# Computed bulk modulus, Debye temperature and lattice parameter a for crystals of the Cu3Au type

The table below lists the bulk modulus, Debye temperature and lattice parameter a of 19 crystals of the Cu3Au type, all calculated with MACE-MPA-0 in MACE.

| crystal | bulk modulus (GPa) | elastic Debye temperature (K) | a (Å) |
|---|---|---|---|
| VRh3 | 260.7 | 509.62 | 3.82 |
| YAl3 | 73.7 | 497.90 | 4.27 |
| NbCo3 | 235.3 | 493.78 | 3.65 |
| Co3Rh | 192.7 | 478.39 | 3.63 |
| TaCo3 | 240.8 | 446.49 | 3.65 |
| CoCu3 | 141.1 | 371.34 | 3.61 |
| NiCu3 | 139.1 | 363.95 | 3.61 |
| Pd3Ru | 182.6 | 344.54 | 3.91 |
| YGa3 | 62.5 | 310.46 | 4.28 |
| NbCd3 | 102.5 | 297.03 | 4.28 |
| AgMo3 | 240.6 | 296.69 | 3.99 |
| GaPt3 | 212.3 | 256.03 | 3.94 |
| YIn3 | 54.6 | 238.27 | 4.65 |
| PdPt3 | 227.3 | 237.73 | 3.96 |
| Pt3Sn | 205.2 | 222.44 | 4.06 |
| La3Sn | 38.8 | 191.33 | 5.04 |
| YTl3 | 48.2 | 157.44 | 4.78 |
| NaBi3 | 41.7 | 128.52 | 4.96 |
| MgPb3 | 40.1 | 113.75 | 4.89 |

In most cases, a crystal with a larger lattice parameter a showed a lower bulk modulus. AgMo3 and NiCu3 were one exception. Although AgMo3 had the larger lattice parameter a (3.99 Å, against 3.61 Å for NiCu3), its bulk modulus of 240.6 GPa was higher than the 139.1 GPa of NiCu3. The lattice parameter a of TaCo3 (3.65 Å) was close to that of NiCu3 (3.61 Å). Their bulk modulus still differed clearly, at 240.8 GPa against 139.1 GPa.